## Calculated surface energy and mean nearest-neighbour distance of films with (100) faces

Using SevenNet-l3i5 as implemented in SevenNet 0.13.0, the surface energy and mean nearest-neighbour distance of 9 films with (100) faces were calculated. The results are shown below.

| crystal | crystal structure | film | surface energy (J/m²) | mean nearest-neighbour distance (Å) |
|---|---|---|---|---|
| InAuAsCl(100) | Pmn2_1 | 8.1 Å | 0.045 | 2.52 |
| Mg5ZnO6(100) | C2/m | 12.8 Å | 0.857 | 2.12 |
| CoSbS(100) | Pmn2_1 | 8.9 Å | 0.876 | 2.27 |
| ZrO2(100) | P4_2/mnm | 7.4 Å | 1.104 | 2.04 |
| PdIrGe(100) | P4/nmm | 7.7 Å | 1.240 | 2.51 |
| HfO2(100) | P4_2/nmc | 9.0 Å | 1.404 | 2.06 |
| TiPtSi2(100) | Pmn2_1 | 5.3 Å | 1.527 | 2.48 |
| TiMo(100) | Cmmm | 6.3 Å | 2.090 | 2.64 |
| Fe2CoNi(100) | I4/mmm | 5.5 Å | 2.903 | 2.45 |

Of all entries, InAuAsCl(100) has the lowest surface energy at 0.045 J/m², and Fe2CoNi(100) the highest at 2.903 J/m². For the crystals listed, the surface energy and the mean nearest-neighbour distance appear to be unrelated in any clear way.